**Results for crystals that contain zirconium: mean nearest-neighbour distance and density**

The table lists the mean nearest-neighbour distance and density of 7 crystals that contain zirconium, calculated with PBE in VASP 6.6.1. The column of mean atomic mass is derived from the formula rather than calculated.

```
crystal	structure	mean nearest-neighbour distance (Å)	density (g/cm³)	mean atomic mass (u)
ZrTaAl2	P3m1	2.871	7.29	81.5
ZrPdP2	P4/nmm	2.606	6.70	64.9
ZrNiGe2	Pmn2_1	2.507	7.40	73.8
Zr2MoN3	Immm	2.236	7.72	53.4
BaSrZr2O6	I4mm	2.234	5.62	50.3
ZrTiPb2O6	P4/mmm	2.163	7.90	64.9
CaZrO3	P4mm	2.100	4.09	35.9
```

On the whole, the mean atomic mass rises with the mean nearest-neighbour distance, though not in every case. A counterexample is Zr2MoN3, whose mean nearest-neighbour distance of 2.236 Å is larger than the 2.163 Å of ZrTiPb2O6, while its mean atomic mass, 53.4 u, is lower than the 64.9 u found for ZrTiPb2O6. In the table, the largest mean nearest-neighbour distance belongs to ZrTaAl2 (2.871 Å) and the smallest mean nearest-neighbour distance to CaZrO3 (2.100 Å).

Volumes from PBE are usually slightly larger than measured ones, which makes the densities slightly too low.